### The band gap, density and volume per atom of crystals of space group R3m

We calculate the band gap, density and volume per atom of 8 crystals of space group R3m with r2SCAN in GPAW, and the following table reports the results.

```
crystal    band gap (eV)  density (g/cm³)  volume per atom (Å³)
AlCu2Ir            0.000            11.20                12.832
CrCuS2             0.499             4.55                16.407
AlGa3SbP3          0.900             4.16                22.473
Si2GeSn            0.170             4.23                24.284
CdSnTeS            0.000             6.17                26.286
BaMgTeSe           2.059             4.88                31.332
MgAlSbTe           1.883             3.97                31.442
MgSnBi2            0.000             6.24                37.319
```

- Crystals with a larger band gap mostly have a lower density.
- Compare BaMgTeSe with AlGa3SbP3. The band gap of BaMgTeSe is larger (2.059 eV against 0.900 eV), while its density is higher (4.88 g/cm³ against 4.16 g/cm³).
- A mean band gap of 0.057 eV characterizes the 3 crystals that contain tin, compared with 1.068 eV for the others.